Summary of formation energy and band gap across crystals of space group C2/m that contain nitrogen

The table lists formation energy and band gap for 8 crystals of space group C2/m that contain nitrogen, calculated with PBEsol in CP2K 2026.2. The mean atomic mass follows directly from the formula and is not a calculated value.

```
crystal   formation energy (eV/atom)  mean atomic mass (u)  band gap (eV)
HfTiN2                        -2.024                    64          0.000
Sc3Ga2N5                      -1.336                    34          0.750
ZrHfTiN3                      -1.995                    60          0.000
Sc2AlN3                       -1.836                    26          0.285
Sc3In2N5                      -1.195                    43          1.538
ZrHfN2                        -1.632                    74          0.000
Sc3Al2N5                      -1.763                    26          0.544
HfNbN2                        -1.407                    75          0.000
```

- Crystals with a larger band gap mostly have a lower mean atomic mass.
- Sc3In2N5 and Sc2AlN3 run against this: Sc3In2N5 has the larger band gap (1.538 eV against 0.285 eV), yet its mean atomic mass is higher, 43 u against 26 u.
- The band gap grows steadily down the group: Sc3Al2N5 0.544 eV, Sc3Ga2N5 0.750 eV, Sc3In2N5 1.538 eV.

As is usual for PBEsol, the calculated band gaps tend to fall short of measured ones.